# Formation energy and density of crystals of space group Cm

Below are 16 crystals of space group Cm with their formation energy and density, calculated with PET-OMAD-S using UPET.

```
crystal	formation energy (eV/atom)	density (g/cm³)
Si4Ge3SnC2	0.21	4.5
Si2C	0.18	2.8
Si4SnC5	-0.01	4.3
AlIn4Sb5	-0.08	5.4
Zn2Al5Cu3	-0.08	5.2
Sc2Nb2CuAu	-0.14	8.4
Ga4InSb2As3	-0.20	5.5
AlGaIn2As4	-0.26	5.1
TiW2Si3	-0.38	9.7
HfMoAs4	-0.53	8.9
Al3B3P2N4	-0.53	2.6
Cd6Se5S	-0.57	5.5
Al2AsN	-0.77	3.8
Al3GaTe2S4	-0.78	3.6
YAl2Ga3N6	-0.98	5.0
Sr4IBr7	-2.19	3.8
```

- Si4Ge3SnC2 has the highest formation energy in the table, at 0.21 eV/atom. Sr4IBr7 has the lowest formation energy, at -2.19 eV/atom.
- The formation energy and the density show no clear relation in this table.
- Averaged over the 3 crystals that contain carbon, the formation energy is 0.13 eV/atom. For the others it is -0.58 eV/atom.